# Change in volume per atom and distance to the site's neighbours of bismuth-doped crystals that contain selenium, calculated values

The table lists the change in volume per atom and distance to the site's neighbours of 8 bismuth-doped crystals that contain selenium, calculated with r2SCAN+D4 in the unnamed plane-wave code.

```
crystal      crystal structure                                                                defect  change in volume (%)  mean distance to neighbours (Å)
Zn5CdTe3Se3               P3m1                                            Bi-doped, cell of 36 atoms                 1.312                            2.643
Ga2CuAsSe2               I-4m2                                            Bi-doped, cell of 30 atoms                 2.196                            2.645
Ga2TeSe2                I4_1md                                            Bi-doped, cell of 30 atoms                 0.114                            2.710
Al2Ga2Se3S                P3m1                                            Bi-doped, cell of 48 atoms                 1.363                            2.717
MgSe               zinc blende                                            Bi-doped, cell of 54 atoms                 1.360                            2.797
SiSe2                     Ibam                                            Bi-doped, cell of 48 atoms                 2.573                            2.815
Zn7TeSe2S4                 R3m                                            Bi-doped, cell of 42 atoms                 2.346                            2.861
In4TeSeS2                 P3m1  Bi-doped, −1.5% biaxial strain in the (0001) plane, cell of 32 atoms                 0.695                            2.888
```

The distance to the site's neighbours is largest for Bi-doped In4TeSeS2 (2.888 Å) and smallest for Bi-doped Zn5CdTe3Se3 (2.643 Å). Ordering the crystals by change in volume per atom does not produce a recognizable trend in the distance to the site's neighbours. Averaged over the 3 crystals that contain gallium, the distance to the site's neighbours is 2.691 Å, against 2.801 Å for the other crystals.